### Calculated minimum direct gap, effective electron mass and effective hole mass for crystals that contain phosphorus

The table gives minimum direct gap, effective electron mass and effective hole mass of 10 crystals that contain phosphorus. These are calculated values, obtained with PBEsol in FLEUR. All geometries come from a prior relaxation with r2SCAN. The calculations do not give the mean atomic mass. The formula fixes it.

| crystal | structure | minimum direct gap (eV) | electron mass (mₑ) | mean atomic mass (u) | hole mass (mₑ) |
|---|---|---|---|---|---|
| Ga3In2P5 | R3m | 0.74 | 0.09 | 59.37 | 0.20 |
| HfRhP | half-Heusler | 0.84 | 0.41 | 104.12 | 0.31 |
| AlInAsP | P3m1 | 0.75 | 0.08 | 61.92 | 0.17 |
| NaLi2LaP2 | P-3m1 | 1.10 | 0.44 | 39.62 | 0.47 |
| NaLi2P | Heusler | 2.33 | 0.31 | 16.96 | 0.36 |
| Al3AsP2 | P3m1 | 2.37 | 0.32 | 36.30 | 0.31 |
| KSnP | P6_3mc | 0.80 | 0.13 | 62.93 | 0.39 |
| B2PN | P-4m2 | 1.15 | 0.32 | 16.65 | 0.31 |
| Al2InAsP2 | P3m1 | 1.57 | 0.34 | 50.94 | 0.25 |
| GaP | wurtzite | 1.28 | 0.18 | 50.35 | 0.25 |

- Al3AsP2 has the largest minimum direct gap in the table, at 2.37 eV. Ga3In2P5 has the smallest, at 0.74 eV.
- The trend is negative. Crystals whose minimum direct gap is larger usually show a lower mean atomic mass.
- HfRhP and Ga3In2P5 go against this. HfRhP has the larger minimum direct gap (0.84 eV against 0.74 eV), yet its mean atomic mass is higher: 104.12 u against 59.37 u.
- The same kind of exception occurs for Al3AsP2 and B2PN. Al3AsP2 has the larger minimum direct gap, 2.37 eV compared with 1.15 eV. Its mean atomic mass, however, is higher, 36.30 u compared with 16.65 u.